## A survey of crystals of four elements: computed minimum optical phonon frequency and formation energy

For 20 crystals of four elements, the minimum optical phonon frequency and formation energy listed in the table are results of calculations carried out with MACE 0.3.16 at the MACE-MPA-0 level.

```
crystal      structure  min. optical phonon at Γ (cm⁻¹)  formation energy (eV/atom)
LaSc2S4Br       P4/mmm                            10.83                      -1.901
Ti3Co2NiSi3       Amm2                           117.89                      -0.801
CoNi3Si3Ge          Pm                           134.36                      -0.467
ZnCdSnO3          Pmm2                            24.48                      -1.212
Zr2SiSnO8         Amm2                            88.18                      -2.679
MgZn4CdSe6          C2                            52.56                      -0.790
Zn4CdTe4Se        R-3m                           -44.92                      -0.254
TiSi2SnC2         Imm2                            68.13                       0.137
Ni2PdRuGe4          Pm                            87.36                      -0.318
BaTiPb2O6         P4mm                           -73.75                      -2.146
Ti2TaAl3Co6       Pmm2                            73.64                      -0.352
AlInSbAs         P-4m2                            47.12                      -0.217
Zn3HgSeS3         P3m1                            33.35                      -0.597
AlInHgO4           R3m                            40.00                      -1.773
Ge5Te2SeS2        I4mm                          -110.30                      -0.141
HfTiSiGe        P2_1/m                           102.68                      -0.706
Sr3TiSnO7         I4mm                          -133.62                      -2.836
Ta2Pt3Ir3B2       P4mm                           -55.12                      -0.257
TiTaAl3Co3        Pmm2                            41.32                      -0.275
TaSn2BiO6       P4/mmm                          -247.10                      -1.578
```

At one end of the range of formation energies stands TiSi2SnC2 with 0.137 eV/atom, at the other Sr3TiSnO7 with -2.836 eV/atom. No consistent connection between the minimum optical phonon frequency and the formation energy emerges from these data. Those 6 crystals in the table that contain oxygen show a mean formation energy of -2.037 eV/atom, the rest one of -0.496 eV/atom. A similar minimum optical phonon frequency does not guarantee a similar formation energy: Zr2SiSnO8 and Ni2PdRuGe4, with 88.18 cm⁻¹ and 87.36 cm⁻¹, have formation energies of -2.679 eV/atom and -0.318 eV/atom. In the table of phonon frequencies, negative values denote imaginary frequencies, and their presence indicates that the structure is not stable in this form.